Table of mean nearest-neighbour distance and minimum direct gap for crystals of space group P-6m2

The values of mean nearest-neighbour distance and minimum direct gap in this table are calculated, not measured. They come from SCAN runs in GPAW 26.7.0 for 13 crystals of space group P-6m2. The mean atomic mass is given for reference. It follows from the formula alone.

| crystal | mean nearest-neighbour distance (Å) | minimum direct gap (eV) | mean atomic mass (u) |
|---|---|---|---|
| LiInO2 | 2.089 | 1.51 | 38.4 |
| LuY2ScO6 | 2.133 | 3.73 | 49.4 |
| SiGe | 2.378 | 0.80 | 50.4 |
| CaCdAsCl | 2.690 | 0.25 | 65.7 |
| KZnP | 2.705 | 1.33 | 45.2 |
| CaLiAs | 2.707 | 1.55 | 40.6 |
| K2Be2BiAs | 2.743 | 0.55 | 63.4 |
| Y2Se2S | 2.760 | 1.95 | 73.6 |
| KZnAs | 2.788 | 0.72 | 59.8 |
| SrLiAs | 2.802 | 1.32 | 56.5 |
| BaLiAs | 2.907 | 0.94 | 73.1 |
| KZnSb | 2.956 | 0.67 | 75.4 |
| KSr2AsBr2 | 3.189 | 0.91 | 74.8 |

KSr2AsBr2 has the largest mean nearest-neighbour distance in the table, at 3.189 Å. LiInO2 has the smallest, at 2.089 Å. Sorting by mean atomic mass roughly sorts by mean nearest-neighbour distance in the same direction. The match is not exact. Compare SiGe with CaLiAs. The mean atomic mass of SiGe is higher, at 50.4 u versus 40.6 u. Its mean nearest-neighbour distance, at 2.378 Å versus 2.707 Å, is smaller all the same. Along KZnP 2.705 Å, KZnAs 2.788 Å, KZnSb 2.956 Å, only one element changes, each time to the next one down its group. The mean nearest-neighbour distance grows with each step.